Table of work function, surface energy and density of states near the Fermi level for films that contain tantalum

The table lists the work function, surface energy and density of states near the Fermi level of 11 films that contain tantalum, calculated with r2SCAN in VASP 6.6.1.

```
crystal        crystal structure    film  work function (eV)  surface energy (J/m²)  DOS within 0.2 eV of the Fermi level (states/eV per atom)
TaW(010)                    Cmme   4.6 Å                4.70                  3.004                                                        1.2
TaNbP2(010)                 Pmm2  14.9 Å                4.69                  2.815                                                        0.3
TaAg(001)                 P4/nmm  18.1 Å                4.66                  4.096                                                        0.9
TaAl5Rh4(110)             P4/mmm   6.2 Å                4.65                  2.135                                                        0.6
Ta3WMo2(110)              P4/mmm   4.5 Å                4.62                  2.959                                                        1.1
TaWN2(11-20)               P-6m2   4.3 Å                4.03                  2.691                                                        0.7
TaSiC2(11-20)                R3m   9.6 Å                3.99                  1.932                                                        0.2
TaWMo(100)                  Fmm2   4.8 Å                3.96                  3.676                                                        1.3
Ta8Pd(100)                I4/mmm  19.3 Å                3.92                  3.294                                                        0.9
ZrTa2C3(001)              I4/mmm  20.3 Å                3.62                  1.745                                                        0.3
Ta2CN(110)                Cmc2_1  12.4 Å                2.95                  2.854                                                        0.4
```

The highest surface energy belongs to TaAg(001) at 4.096 J/m², the lowest surface energy to ZrTa2C3(001) at 1.745 J/m². Surface energy and density of states near the Fermi level mostly rise together: a higher surface energy usually means a higher density of states near the Fermi level.

Compare TaAg(001) and TaW(010): the surface energy of TaAg(001) is higher (4.096 J/m² against 3.004 J/m²), but its density of states near the Fermi level is lower (0.9 states/eV per atom against 1.2 states/eV per atom). The surface energy averages 2.177 J/m² among the 3 crystals that contain carbon and 3.084 J/m² among the rest.